Calculated maximum shift of a host atom, maximum gap near the Fermi level and defect formation energy across point defects in crystals that contain indium

Here we have 12 point defects in crystals that contain indium. Their maximum shift of a host atom, maximum gap near the Fermi level and defect formation energy were computed with LDA, using VASP 6.6.1.

\begin{tabular}{lrrrrr}
\hline
crystal & crystal structure & defect & max. shift of a host atom (Å) & max. gap near the Fermi level (eV) & defect formation energy (eV) \\
\hline
YSc4InN6 & Cmmm & In-on-Sc antisite (site 2 of 2), cell of 24 atoms & 0.075 & 0.52 & 4.6 \\
GaInAsP & R3m & Ga interstitial, +1.5\% biaxial strain in the (0001) plane, cell of 29 atoms & 0.094 & 0.35 & 2.1 \\
AlGa2In3N6 & P31m & Ga-on-In antisite, cell of 36 atoms & 0.172 & 0.78 & -1.4 \\
AlIn3O6 & R3 & In vacancy (site 3 of 3), cell of 39 atoms & 0.185 & 1.97 & 8.9 \\
InAlN2 & I-42d & Al-on-In antisite, cell of 32 atoms & 0.190 & 1.66 & -2.6 \\
AlInO3 & R32 & H interstitial, cell of 41 atoms & 0.229 & 2.51 & 1.8 \\
ScInCu2O4 & P-3m1 & In-on-Cu antisite, cell of 32 atoms & 0.248 & 0.50 & 0.3 \\
GaInN2 & P3m1 & N vacancy (next to 3 Ga and 1 In), cell of 35 atoms & 0.369 & 1.15 & 3.1 \\
AlGaInAs3 & Pmm2 & In vacancy (site 1 of 2), cell of 23 atoms & 0.373 & 0.30 & 3.3 \\
Al2InN3 & Cm & N vacancy (site 1 of 6), cell of 35 atoms & 0.602 & 2.41 & 3.5 \\
Al2InP3 & I-4m2 & In interstitial, cell of 31 atoms & 1.583 & 0.85 & 4.1 \\
GaInP2 & P3m1 & In interstitial, cell of 33 atoms & 2.791 & 0.54 & 2.7 \\
\hline
\end{tabular}

For the maximum shift of a host atom, the extremes are the In interstitial in GaInP2 (2.791 Å) and the In-on-Sc antisite in YSc4InN6 (0.075 Å). There is no obvious pattern linking the maximum shift of a host atom to the defect formation energy in these results. We treat neutral defects only, with energies given for exchange of atoms with the pure elements.